**Calculated band gap and maximum atomic spin moment: crystals that contain oxygen**

In Quantum ESPRESSO, we ran rSCAN calculations on 8 crystals that contain oxygen. The table holds the resulting band gap and maximum atomic spin moment. The structures used here come from an earlier relaxation with PBEsol, not with the method of the present calculations.

```
crystal     structure  band gap (eV)  max. spin moment of an atom (μB)
CdCuO2           P3m1          0.000                               0.6
NiO         rock salt          0.469                               1.6
NiSO4            Cmcm          2.144                               1.7
KCr3O8           C2/m          1.082                               1.8
CoO         rock salt          0.000                               2.6
Li2Mn3CoO8        R3m          0.238                               2.6
La2MnFeO6         R-3          0.000                               3.8
TiMnO3            R-3          1.929                               4.0
```

The largest maximum atomic spin moment in the table belongs to TiMnO3 and the smallest maximum atomic spin moment to CdCuO2. The maximum atomic spin moment and the band gap vary here without any evident relation to each other. On average, the maximum atomic spin moment is 3.5 μB for the 3 crystals that contain manganese. For the remaining crystals it is 1.7 μB.